## Maximum shift of a host atom, defect formation energy and density of states near the Fermi level of nitrogen vacancies

Below are maximum shift of a host atom, defect formation energy and density of states near the Fermi level of 14 nitrogen vacancies. All values were calculated with PBE in the unnamed plane-wave code.

```
crystal	crystal structure	defect	max. shift of a host atom (Å)	defect formation energy (eV)	DOS within 0.4 eV of the Fermi level (states/eV per atom)
TaWN2	Imm2	N vacancy (next to 2 Ta and 4 W), cell of 31 atoms	0.05	1.0	0.306
ZrTi5N6	C2/m	N vacancy (next to 6 Ti), cell of 23 atoms	0.08	2.5	0.429
TaW2N3	P-6m2	N vacancy (next to 3 Ta and 3 W), cell of 23 atoms	0.07	1.4	0.391
ZrTi3N4	Cmmm	N vacancy (next to 4 Ti and 2 Zr), cell of 31 atoms	0.10	2.6	0.423
Zr2Hf2NbN5	R3m	N vacancy (next to 3 Nb and 3 Zr), cell of 39 atoms	0.04	2.2	0.345
Zr6CN3	R3	N vacancy (site 2 of 3), cell of 29 atoms	0.08	3.6	0.613
TaW2Mo2N5	P-6m2	N vacancy (next to 6 W), cell of 39 atoms	0.07	-0.2	0.446
AlIn5Sb4N2	Pm	N vacancy (site 1 of 2), cell of 23 atoms	0.60	-0.3	0.284
WN	wurtzite	N vacancy, cell of 35 atoms	0.17	1.3	0.674
Nb3CN2	P-6m2	N vacancy, cell of 23 atoms	0.03	3.6	0.371
Hf4CN2	I-4m2	N vacancy (site 1 of 2), cell of 34 atoms	0.06	3.0	0.490
Zr4HfC2N3	Cm	N vacancy (site 3 of 3), cell of 29 atoms	0.08	3.0	0.259
Nb2CN	Imm2	N vacancy, cell of 31 atoms	0.05	3.2	0.490
WMoN2	Pmm2	N vacancy (next to 2 Mo and 4 W), cell of 31 atoms	0.06	-0.1	0.476
```

Here the density of states near the Fermi level says little about the defect formation energy. Defect energies are for neutral defects, with atoms exchanged with the pure elements.